Computed Young's modulus and elastic constant C11 of crystals that contain oxygen

Computed values of the Young's modulus and elastic constant C11 are given for 12 crystals that contain oxygen. We used PBEsol within the unnamed code.

\begin{tabular}{lrrr}
\hline
crystal & structure & Young's modulus (GPa) & C11 (GPa) \\
\hline
WO & Pm-3m & 320.23 & 595 \\
AlGaO3 & R3 & 273.22 & 411 \\
Mg2SiSnO6 & R3 & 240.34 & 349 \\
LiWO3 & R-3c & 229.71 & 272 \\
BaTiO3 & P6\_3/mmc & 209.06 & 274 \\
LuGa2InO6 & P-3m1 & 204.31 & 273 \\
LaSc2GaO6 & R3 & 184.16 & 295 \\
TiCo2O4 & spinel & 144.33 & 263 \\
La2TiRuO6 & P4/mmm & 130.43 & 398 \\
YTlO3 & R32 & 112.65 & 221 \\
ZnCuO2 & P-4m2 & 80.99 & 198 \\
ScBiO4 & I-4 & 12.03 & 19 \\
\hline
\end{tabular}

In most cases, the crystals with a higher elastic constant C11 also have a higher Young's modulus. Compare La2TiRuO6 with LiWO3. The elastic constant C11 is higher for La2TiRuO6 (398 GPa against 272 GPa). The Young's modulus is lower for La2TiRuO6 (130.43 GPa against 229.71 GPa). The elastic constant C11 spans from 19 GPa for ScBiO4 to 595 GPa for WO.